The table lists change in volume per atom and distance to the site's neighbours for 13 chlorine-doped crystals that contain oxygen, calculated with PBEsol in VASP 6.6.1.

```
crystal    crystal structure                      defect  change in volume (%)  mean distance to neighbours (Å)
Sr3AlO                 Pm-3m  Cl-doped, cell of 40 atoms                   3.8                             2.81
YAgO2               P6_3/mmc  Cl-doped, cell of 32 atoms                   1.8                             2.71
PbO2                  rutile  Cl-doped, cell of 24 atoms                   4.9                             2.60
ZrTi3O8                   Cm  Cl-doped, cell of 36 atoms                   2.7                             2.44
Zr3O                    R-3c  Cl-doped, cell of 32 atoms                   2.3                             2.43
Cu7AgO4                 P2/m  Cl-doped, cell of 24 atoms                   2.5                             2.40
MgZn5O6                 P31m  Cl-doped, cell of 36 atoms                   3.8                             2.40
Mg4ZnO5                 Immm  Cl-doped, cell of 50 atoms                   4.2                             2.38
TiO2                   Fd-3m  Cl-doped, cell of 24 atoms                  -3.0                             2.37
Al2O3                    R-3  Cl-doped, cell of 40 atoms                   5.3                             2.36
Si2SnO6                   C2  Cl-doped, cell of 36 atoms                   2.3                             2.25
ScInCu2O4              P-3m1  Cl-doped, cell of 32 atoms                   3.0                             2.22
InCuO2                  R-3m  Cl-doped, cell of 28 atoms                   4.5                             2.03
```

The distance to the site's neighbours is largest for Cl-doped Sr3AlO and smallest for Cl-doped InCuO2, at 2.81 Å and 2.03 Å. This table shows no consistent relation between the change in volume per atom and the distance to the site's neighbours. The mean distance to the site's neighbours is 2.22 Å among the 3 crystals that contain copper and 2.48 Å among the rest.